The table lists elastic constant C44, elastic constant C13 and bulk modulus for 17 crystals that contain zirconium. All values were calculated with PBEsol in VASP.

```
crystal	structure	C44 (GPa)	C13 (GPa)	bulk modulus (GPa)
ZrTiO4	R-3m	176	224	259.1
ZrGeO4	R-3m	184	208	220.0
ZrWC2	P-6m2	118	166	308.2
ZrFe2Si2	I4/mmm	107	156	198.3
ZrHfSiGeO8	I-4	82	148	239.7
Zr3Ge3N8	R-3m	63	135	205.7
Zr4TaC5	I4/mmm	172	111	257.2
ZrNb3Al2C2	P3m1	132	109	171.1
ZrHf2C2N	I4mm	181	108	261.2
Zr2HfC3	I4/mmm	160	106	242.1
Zr4AuP	P4/mcc	79	102	139.8
Ba2ZrNbO6	P4/mmm	82	92	173.1
ZrHfPb2O6	R3m	51	88	138.2
ZrTiS2	P4mm	37	73	123.1
Zr3Hf	P-6m2	27	72	102.3
Zr2AlSb3	P-4m2	64	57	100.9
MgZr2P3Cl	P4/mmm	30	29	95.5
```

There is a tendency here. Crystals with a higher elastic constant C13 usually have a higher bulk modulus. ZrGeO4 goes against this: its elastic constant C13 is higher than that of ZrHf2C2N (208 GPa against 108 GPa), yet its bulk modulus is lower (220.0 GPa against 261.2 GPa). ZrFe2Si2 against Zr2HfC3 is likewise an exception. Elastic constant C13: 156 GPa for ZrFe2Si2, 106 GPa for Zr2HfC3. Bulk modulus: 198.3 GPa for ZrFe2Si2, 242.1 GPa for Zr2HfC3. So ZrFe2Si2 has the higher elastic constant C13 but the lower bulk modulus.